Calculated Poisson's ratio, Debye temperature and formation energy for crystals that contain gallium

The table below lists the Poisson's ratio, Debye temperature and formation energy of 8 crystals that contain gallium, all calculated with PET-OMat-S in UPET 0.3.1.

```
crystal             Poisson's ratio  elastic Debye temperature (K)  formation energy (eV/atom)
Al3GaIn2N6 (Cm)               0.261                          598.1                       -0.75
AlGaNiRu (P4mm)               0.291                          446.9                       -0.52
AlGa2In3P6 (Pm)               0.270                          348.1                       -0.34
AlGa5As6 (R3)                 0.236                          324.3                       -0.35
Al5GaIn2As8 (Imm2)            0.261                          321.1                       -0.38
Ga7Sb4P3 (R3m)                0.250                          284.7                       -0.19
Al4Ga3Sb5As2 (R3m)            0.254                          276.5                       -0.17
GaAlSb2 (R3m)                 0.248                          264.4                       -0.14
```

Crystals with a higher formation energy tend to have a lower Debye temperature, though the trend is not strict. The trend breaks for AlGa2In3P6 relative to Al5GaIn2As8, where a higher formation energy (-0.34 eV/atom rather than -0.38 eV/atom) comes with a Debye temperature that is higher, namely 348.1 K rather than 321.1 K. The formation energy spans from -0.75 eV/atom for Al3GaIn2N6 up to -0.14 eV/atom for GaAlSb2.